## Maximum atomic spin moment and maximum gap near the Fermi level for point defects in crystals that contain lithium

Calculated maximum atomic spin moment and maximum gap near the Fermi level for 7 point defects in crystals that contain lithium are given in the table. The calculations used PW91 as implemented in SIESTA. Before these calculations, the structures were relaxed with a different method, PBEsol.

```
crystal,crystal structure,defect,max. spin moment of an atom (μB),max. gap near the Fermi level (eV)
LiAgCl2,R-3m,"Cl vacancy, cell of 27 atoms",0.18,2.253
Li2TaSbO6,R3,"Sb vacancy, cell of 39 atoms",0.92,1.746
Li2TaNbO6,R3,"Ta vacancy, cell of 39 atoms",0.92,2.523
LiSiBO4,I-4,"B-on-Si antisite, cell of 35 atoms",0.19,6.363
LiC,Immm,"B-doped, cell of 32 atoms",0.49,1.697
LiF,wurtzite,"O-doped, cell of 36 atoms",0.85,5.114
LiH2BrO,Cmcm,"Se-doped, cell of 40 atoms",0.69,3.646
```

In this set of crystals, the maximum atomic spin moment and the maximum gap near the Fermi level do not appear to be related in any clear way.